### Calculated mean nearest-neighbour distance, maximum zone-centre phonon frequency without LO shift and minimum optical phonon frequency for crystals that contain carbon

PET-OMat-S calculations in UPET 0.3.1 gave the mean nearest-neighbour distance, maximum zone-centre phonon frequency without LO shift and minimum optical phonon frequency listed here for 16 crystals that contain carbon.

| crystal | structure | mean nearest-neighbour distance (Å) | max. phonon at Γ, no LO shift (cm⁻¹) | min. optical phonon at Γ (cm⁻¹) |
|---|---|---|---|---|
| LiFeC2O6 | R32 | 1.47 | 1388 | 64.3 |
| Sr2SiCO6 | R32 | 1.66 | 1349 | 60.7 |
| Re6SiGeC2 | P4/mmm | 2.20 | 816 | −141.6 |
| Ta5MoC3N3 | Imm2 | 2.09 | 755 | 119.6 |
| Si5SnPbC5 | P3 | 2.00 | 741 | 103.5 |
| TiSiC2 | R3m | 1.95 | 733 | 152.7 |
| HfTi2Nb3C6 | C2/m | 2.20 | 710 | 137.7 |
| Hf6TaC4N3 | R3m | 2.27 | 682 | 60.1 |
| AlMoC2 | P-6m2 | 2.02 | 666 | 206.2 |
| Ta2MoC3 | P-3m1 | 2.22 | 619 | 84.1 |
| Hf2C | R-3m | 2.27 | 588 | 126.2 |
| Zr6CN5 | P2/m | 2.29 | 578 | 129.8 |
| Fe3HgC | Pm-3m | 2.11 | 551 | 126.9 |
| GeSn3C2 | P6_3mc | 2.29 | 531 | 31.9 |
| SrCo2SeC | I4mm | 2.25 | 461 | 116.4 |
| Hg4CBr4 | I4/mmm | 2.72 | 353 | −205.2 |

The mean nearest-neighbour distance ranged from 1.47 Å for LiFeC2O6 to 2.72 Å for Hg4CBr4. A tendency showed between maximum zone-centre phonon frequency without LO shift and mean nearest-neighbour distance: as one rose, the other mostly fell. Against this tendency, Hf6TaC4N3 had a higher maximum zone-centre phonon frequency without LO shift than Fe3HgC (682 cm⁻¹ and 551 cm⁻¹) but a larger mean nearest-neighbour distance (2.27 Å and 2.11 Å). The phonon frequencies in the table were recorded with imaginary modes given as negative values. A negative value therefore indicated that the structure was unstable in this form. The calculations did not settle whether all of these crystals can be made, and some have never been made.